The following table gives calculated maximum zone-centre phonon frequency without LO shift and lattice parameter c for 10 crystals of the CdI2 type. The calculations used rVV10 and were carried out in the unnamed code.

\begin{tabular}{lrr}
\hline
crystal & max. phonon at Γ, no LO shift (cm⁻¹) & c (Å) \\
\hline
SnSe2 & 221 & 6.05 \\
NiSe2 & 246 & 5.02 \\
MgI2 & 248 & 6.81 \\
SiTe2 & 266 & 6.74 \\
SnS2 & 313 & 5.84 \\
NiS2 & 327 & 4.79 \\
MgCl2 & 333 & 5.79 \\
TaO2 & 561 & 4.67 \\
GeO2 & 566 & 4.56 \\
NiO2 & 617 & 4.28 \\
\hline
\end{tabular}

The largest lattice parameter c in the table belongs to MgI2, and the smallest lattice parameter c belongs to NiO2. In most rows, a larger lattice parameter c is paired with a lower maximum zone-centre phonon frequency without LO shift. Treat this as a tendency, not a rule. A counterexample: MgI2 (lattice parameter c 6.81 Å, maximum zone-centre phonon frequency without LO shift 248 cm⁻¹) and SnSe2 (lattice parameter c 6.05 Å, maximum zone-centre phonon frequency without LO shift 221 cm⁻¹). The lattice parameter c of MgI2 is larger, yet its maximum zone-centre phonon frequency without LO shift is higher. SiTe2 and NiSe2 form a further exception. SiTe2 has 6.74 Å for its lattice parameter c and NiSe2 has 5.02 Å, so the lattice parameter c of SiTe2 is larger. Even so, SiTe2 has a maximum zone-centre phonon frequency without LO shift of 266 cm⁻¹, which is higher than the 246 cm⁻¹ of NiSe2. For NiO2 4.28 Å, NiS2 4.79 Å, NiSe2 5.02 Å, where only one element changes down a group of the periodic table, the lattice parameter c increases throughout. Splitting the table by whether the crystals contain oxygen gives a mean lattice parameter c of 4.50 Å for those 3 crystals and 5.86 Å for the rest.